Silver-doped crystals that contain sulfur and their calculated distance to the site's neighbours and change in volume per atom

What follows is a table of 14 silver-doped crystals that contain sulfur together with their distance to the site's neighbours and change in volume per atom, each value calculated with PET-OMAD-S in UPET 0.3.1.

```
crystal,crystal structure,defect,mean distance to neighbours (Å),change in volume (%)
SrPb3Se2S2,R-3m,"Ag-doped, cell of 32 atoms",2.938,-2.252
SnPbTeS,R3m,"Ag-doped, cell of 28 atoms",2.920,-2.071
SnPb2S3,P2_1/m,"Ag-doped, cell of 24 atoms",2.828,-2.925
Cd2SnSeS2,I4mm,"Ag-doped, cell of 30 atoms",2.753,-2.344
Cd4Te2SeS,R3m,"Ag-doped, cell of 32 atoms",2.641,-0.602
ZnCdSeS,Pmm2,"Ag-doped, cell of 32 atoms",2.531,-0.707
CuSbS2,Pnma,"Ag-doped, cell of 32 atoms",2.529,-1.001
ZnHgTeS,P3m1,"Ag-doped, cell of 32 atoms",2.503,-0.845
Cu2HgSnS4,I-42m,"Ag-doped, cell of 32 atoms",2.486,-0.891
MgHgS2,Cm,"Ag-doped, cell of 32 atoms",2.486,0.013
CdZnS2,P-4m2,"Ag-doped, cell of 32 atoms",2.481,-0.612
PtS,P4_2/m,"Ag-doped, cell of 32 atoms",2.456,1.230
ZnS,R3m,"Ag-doped, cell of 30 atoms",2.451,1.157
MgZn2CdS4,P3m1,"Ag-doped, cell of 32 atoms",2.447,-0.660
```

- Across the table, crystals with a larger change in volume per atom mostly have a smaller distance to the site's neighbours, although the link is not strict.
- A counterexample appears with Ag-doped Cd4Te2SeS and Ag-doped Cu2HgSnS4: with -0.602 % against -0.891 %, Ag-doped Cd4Te2SeS has the larger change in volume per atom, and still its distance to the site's neighbours is larger, at 2.641 Å compared with 2.486 Å.
- Another case that does not follow the tendency involves Ag-doped MgHgS2 and Ag-doped MgZn2CdS4. The change in volume per atom of Ag-doped MgHgS2 is larger (0.013 % against -0.660 %), but its distance to the site's neighbours of 2.486 Å is larger than that of Ag-doped MgZn2CdS4, which is 2.447 Å.